Crystals of space group P6_422: density and lattice parameter a

For 11 crystals of space group P6_422, we calculated the density and lattice parameter a with PBEsol, using Quantum ESPRESSO 7.5, and collect the results here.

```
crystal  density (g/cm³)   a (Å)
TaSi2                9.2  4.7618
HgTe                 8.8  4.5771
CrSn2                8.1  5.2481
CdTe                 6.5  4.5288
ZnTe                 6.4  4.2625
NbSi2                5.7  4.7685
CrSi2                5.2  4.3662
VSi2                 4.8  4.5234
MgTe                 4.3  4.4134
BSbO4                3.7  5.1314
TiO2                 2.2  5.7081
```

Within this set, density and lattice parameter a appear unrelated. Averaged over the 4 entries that contain tellurium, the lattice parameter a is 4.4455 Å. For the rest it is 4.9296 Å. Moving one element down its group does not shift the lattice parameter a consistently: VSi2 4.5234 Å, NbSi2 4.7685 Å, TaSi2 4.7618 Å.